Elastic constant C33, volume per atom and shear modulus of crystals that contain boron

18 crystals that contain boron. Columns: elastic constant C33, volume per atom and shear modulus. Values calculated with SevenNet-0, run in SevenNet.

| crystal | structure | C33 (GPa) | volume per atom (Å³) | shear modulus (GPa) |
|---|---|---|---|---|
| GaBP2 | P3m1 | 225.66 | 15.628 | 41.9 |
| Nb4BTe2C | P-3m1 | 242.92 | 16.782 | 52.0 |
| TiMoB2 | I4_1md | 409.95 | 10.361 | 101.2 |
| Sr3BPO3 | P6_3/mmc | 52.47 | 19.596 | 28.9 |
| Ag6Si2B | P-62m | 106.03 | 16.658 | 5.4 |
| In2BAs3 | P3m1 | 99.46 | 23.745 | 15.7 |
| AlB2AsP2 | I-4m2 | 160.54 | 15.072 | 42.1 |
| FeMoB2 | I4_1md | 305.03 | 9.445 | 56.2 |
| AlBAsN | P3m1 | 292.63 | 12.611 | 48.6 |
| GaBAs2 | I-42d | 107.07 | 18.143 | 31.8 |
| CrB2 | P6/mmm | 349.13 | 7.668 | 41.8 |
| ZrHfB2 | P4/mmm | 359.32 | 14.484 | 79.4 |
| FeB2 | P6/mmm | 229.08 | 7.184 | 13.1 |
| Al2GaBAs4 | P3m1 | 149.27 | 20.995 | 29.5 |
| TaB2 | P6/mmm | 434.08 | 9.258 | 96.6 |
| HfVB2 | P4/mmm | 509.95 | 12.296 | 96.1 |
| BaAlBO3F2 | P-62c | 85.88 | 12.689 | 34.4 |
| MgTiB2O6 | R-3 | 169.56 | 9.390 | 70.4 |

In most rows a higher shear modulus goes with a higher elastic constant C33. MgTiB2O6 vs CrB2: the shear modulus of MgTiB2O6 is higher (70.4 GPa vs 41.8 GPa), its elastic constant C33 lower (169.56 GPa vs 349.13 GPa). Contrary to the trend. TiMoB2 has the highest shear modulus in the table, 101.2 GPa. Ag6Si2B has the lowest, 5.4 GPa.